## Point defects in crystals that contain aluminium: maximum gap near the Fermi level and outward shift of the neighbours

The following table gives maximum gap near the Fermi level and outward shift of the neighbours for 13 point defects in crystals that contain aluminium. Each value is a calculated one. The method is PBE, and the program is the unnamed code.

| crystal | crystal structure | defect | max. gap near the Fermi level (eV) | mean outward shift of neighbours (Å) |
|---|---|---|---|---|
| Y2Sc3AlN6 | C2/m | N vacancy (site 1 of 2), cell of 35 atoms | 0.27 | 0.09 |
| GaAlSb2 | R3m | Sb vacancy (next to 1 Al and 3 Ga), cell of 27 atoms | 0.41 | -0.13 |
| Al3SbAs2 | I-4m2 | Al-on-Sb antisite, cell of 54 atoms | 0.46 | -0.06 |
| AlB2P3 | Cmc2_1 | P-on-B antisite, cell of 72 atoms | 0.61 | 0.22 |
| Al3Ga2InTe6 | – | Te vacancy (next to 3 Al), sheet, cell of 35 atoms | 0.65 | -0.36 |
| AlGaIn2N4 | I-4 | Al-on-Ga antisite, cell of 32 atoms | 0.94 | -0.06 |
| AlGaCu2O4 | P-3m1 | Ga vacancy, cell of 31 atoms | 1.35 | 0.12 |
| MnAl2O4 | spinel | Al vacancy, cell of 55 atoms | 2.02 | 0.29 |
| Al2S3 | P6_1 | S vacancy (site 2 of 3), cell of 29 atoms | 2.28 | -0.08 |
| NbAlO4 | C2/m | O vacancy (site 1 of 4), cell of 35 atoms | 2.44 | -0.02 |
| Al2GaInO6 | Cm | O vacancy (next to 1 Ga), cell of 29 atoms | 2.48 | -0.25 |
| AlGaO3 | R32 | Ga-on-Al antisite, cell of 40 atoms | 3.67 | 0.06 |
| Al2O3 | Pbcn | Al vacancy, cell of 39 atoms | 4.92 | 0.17 |

The maximum gap near the Fermi level and the outward shift of the neighbours show no clear relation in this table.